# Table of calculated density, volume per atom and minimum direct gap for crystals that contain selenium

The table below lists the density, volume per atom and minimum direct gap of 16 crystals that contain selenium, calculated with PBE in CP2K. Mean atomic masses are included for reference. They follow from the formula and are not outputs of the calculations.

```
crystal                     density (g/cm³)  mean atomic mass (u)  volume per atom (Å³)  minimum direct gap (eV)
Pb4SeS3 (Pm-3m)                         7.5                   125                 27.90                     0.41
SrHgPbSe3 (P-6)                         5.1                   122                 39.74                     0.80
SnPb5Se2S4 (C2/m)                       7.2                   120                 27.76                     0.29
ZnCd3HgTe4Se (C222)                     5.8                   119                 33.93                     0.21
Cd7Te5Se2 (R3m)                         5.4                   113                 34.66                     0.23
BaSe (rock salt)                        4.8                   108                 37.12                     2.17
SrHfSe3 (cubic perovskite)              5.9                   101                 28.44                     0.91
Zn3Te2Se (P3m1)                         5.3                    88                 27.89                     0.57
NaBiSeS (I4_1md)                        5.5                    86                 25.83                     0.76
CdSnSeS (R3m)                           5.8                    86                 24.54                     0.51
ZrSe2 (Pca2_1)                          5.8                    83                 23.60                     0.85
SrAgSeF (P4/nmm)                        5.8                    73                 20.96                     1.00
K3GaSe3 (P2_1/c)                        3.0                    61                 33.18                     2.10
NaLi2TiCuSe4 (P-42m)                    3.4                    52                 25.46                     1.82
CaZrSeO2 (Amm2)                         4.3                    48                 18.76                     2.48
NaLiSe (half-Heusler)                   2.6                    36                 23.20                     2.34
```

Crystals with a larger volume per atom tend to have a higher mean atomic mass as well, although the relation is not strict. One departure from the trend concerns BaSe and Pb4SeS3. With a volume per atom of 37.12 Å³, BaSe lies above Pb4SeS3 at 27.90 Å³, but its mean atomic mass, 108 u, is lower than that of Pb4SeS3, 125 u.

The comparison of K3GaSe3 with SnPb5Se2S4 gives a further counterexample. Here K3GaSe3 has the larger volume per atom (33.18 Å³ versus 27.76 Å³), and its mean atomic mass, at 61 u, is nevertheless lower than the value of 120 u for SnPb5Se2S4. Although the volume per atom is almost identical for ZrSe2 (23.60 Å³) and NaLiSe (23.20 Å³), the mean atomic mass is 83 u for the former and 36 u for the latter.

Calculations with PBE commonly produce slightly enlarged volumes and, as a consequence, slightly low densities.